Calculated effective electron mass, minimum direct gap and effective hole mass for crystals that contain aluminium

For 17 crystals that contain aluminium we have calculated the effective electron mass, minimum direct gap and effective hole mass with LDA, and the runs were done in CP2K. The results are tabulated below. The geometries used here come from an earlier relaxation with PBEsol. The column of mean atomic mass comes from the chemical formula, not from the calculations.

| crystal | structure | electron mass (mₑ) | mean atomic mass (u) | minimum direct gap (eV) | hole mass (mₑ) |
|---|---|---|---|---|---|
| AlB2N3 | Cmc2_1 | 0.461 | 15 | 4.9 | 0.70 |
| Ti2AlNi2Sb | R3m | 0.885 | 60 | 0.5 | 0.82 |
| AlGaIn3N5 | Cm | 0.110 | 51 | 0.8 | 0.66 |
| Y2ScAlO6 | R-3 | 0.820 | 35 | 4.3 | 0.96 |
| Al2Ga3InN6 | R3 | 0.202 | 38 | 2.0 | 0.50 |
| Sc2Al3In2N7 | R3m | 0.508 | 36 | 1.5 | 0.63 |
| YAlO3 | Imma | 0.769 | 33 | 4.3 | 0.99 |
| Al2Ga2SiO8 | C2/m | 0.381 | 27 | 3.3 | 3.34 |
| AlGa5As3P3 | Cm | 0.086 | 58 | 0.9 | 0.15 |
| Sc2AlBiO6 | R3 | 0.905 | 42 | 2.5 | 3.28 |
| YSc3Al2N6 | C2/m | 0.208 | 30 | 0.3 | 0.35 |
| Ga3AlN4 | P3m1 | 0.211 | 37 | 2.3 | 0.53 |
| Al3GaO6 | R3 | 0.382 | 25 | 4.8 | 1.72 |
| GaAlSb2 | Pmc2_1 | 0.129 | 85 | 0.4 | 0.11 |
| Sc4AlInN6 | C2/m | 0.397 | 34 | 1.6 | 0.49 |
| Al3GaB2N6 | P31m | 0.476 | 21 | 3.9 | 0.71 |
| YAl3Ga2N6 | P3m1 | 0.261 | 33 | 2.3 | 0.88 |

On the whole, crystals with a larger effective hole mass also have a larger minimum direct gap. The tendency is not without exceptions. Sc2AlBiO6 goes against this: its effective hole mass is larger than that of AlB2N3 (3.28 mₑ against 0.70 mₑ), yet its minimum direct gap is smaller (2.5 eV against 4.9 eV). The 5 crystals that contain oxygen have a mean effective hole mass of 2.06 mₑ, against 0.54 mₑ for the others.